For this exercise we calculated the density and mean nearest-neighbour distance of 18 crystals that contain tin with r2SCAN, using the unnamed code, and collected the results in the table.

```
crystal               density (g/cm³)  mean nearest-neighbour distance (Å)
Hf2SiSnO8 (Immm)                7.809                                1.904
NiAuPdSn (P3m1)                11.034                                2.520
Ba4TlCdSn2 (R-3m)               5.996                                3.656
Sr2TiSnO6 (Fm-3m)               5.748                                2.131
SiGe6Sn (Pm)                    5.072                                2.461
Ga4GeSn3 (I-42m)                6.686                                2.693
CaMg5GeSnO2 (Amm2)              3.844                                2.320
PdPtSn8 (C222)                  8.638                                2.802
Cu2Sn3 (P-3m1)                  7.612                                2.685
CsSnBr3 (Pnma)                  4.367                                3.018
SnPbSe2 (R-3m)                  7.078                                3.034
Hf2Si3Sn2C3 (R3m)               7.258                                2.184
Rb2SnO2 (P2_12_12_1)            4.373                                2.349
BeCdSn2P4 (I-4)                 4.445                                2.335
SnO2 (P6_422)                   3.670                                1.925
Ge5SnN8 (R-3m)                  6.737                                1.941
Ba3Ti2SnO9 (Cmmm)               6.465                                2.154
Cu2AgSn (Amm2)                  9.312                                2.693
```

The density does not follow the mean nearest-neighbour distance in any recognisable way in this set. Of the crystals in the table, Ba4TlCdSn2 has the largest mean nearest-neighbour distance, 3.656 Å, and Hf2SiSnO8 has the smallest, 1.904 Å. With a mean nearest-neighbour distance of 1.925 Å and 1.941 Å, SnO2 and Ge5SnN8 are almost alike in this respect. Their density is not: 3.670 g/cm³ against 6.737 g/cm³.